Calculations with SevenNet-0+D3(BJ) in SevenNet yielded the density and lattice parameter a of 13 crystals of space group I4_1/a, which are listed below. Unlike the other columns, the mean atomic mass is determined by the formula alone and is not a result of the calculations.

```
crystal  density (g/cm³)  a (Å)  mean atomic mass (u)
ZrHfS4              5.48   6.18                 66.33
AgReO4              6.88   5.41                 59.68
HfSiO4              7.73   4.73                 45.10
GeSnO4              6.64   4.87                 42.56
BaWS4               4.53   6.49                 74.90
LiLuF4              6.23   5.12                 42.98
ZrHfO4              8.20   5.09                 55.62
CaWS4               4.19   6.24                 58.69
HfGeO4              8.41   4.87                 52.52
ZrHfSe4             7.04   6.49                 97.60
SnSiO4              5.89   4.72                 35.13
ScVO4               4.17   4.89                 26.65
ZrSiO4              5.09   4.76                 30.55
```

- The mean atomic mass tends to be higher where the lattice parameter a is larger, although the trend is not strict.
- Not all crystals follow this pattern. The lattice parameter a is larger for ScVO4 (4.89 Å) than for HfSiO4 (4.73 Å), whereas the mean atomic mass of ScVO4 (26.65 u) is lower than that of HfSiO4 (45.10 u).
- The mean lattice parameter a is 6.30 Å for the 3 crystals that contain sulfur and 5.09 Å for the rest of the set.